The table below lists the band gap and lattice parameter a of 7 crystals of space group I4/mcm that contain tellurium, all calculated with PBE in GPAW.

| crystal | band gap (eV) | a (Å) |
|---|---|---|
| InTe | 0.0 | 8.5925 |
| RbInTe2 | 1.1 | 9.0420 |
| InTlTe2 | 0.5 | 8.6821 |
| KInTe2 | 1.0 | 8.7953 |
| CdPbTe2 | 0.2 | 8.1032 |
| NaInTe2 | 0.6 | 8.4017 |
| LiInTe2 | 0.5 | 8.1561 |

The largest lattice parameter a in this table is that of RbInTe2, 9.0420 Å, while the smallest is that of CdPbTe2, 8.1032 Å. There is a tendency here: the larger the lattice parameter a, the larger the band gap. It does not hold for every pair.

Not every pair follows this. The band gap of InTe (0.0 eV) is smaller than that of LiInTe2 (0.5 eV), even though InTe has a larger lattice parameter a, 8.5925 Å against 8.1561 Å. For LiInTe2 8.1561 Å, NaInTe2 8.4017 Å, KInTe2 8.7953 Å, RbInTe2 9.0420 Å, where a single element moves down its group, the lattice parameter a rises steadily from one crystal to the next.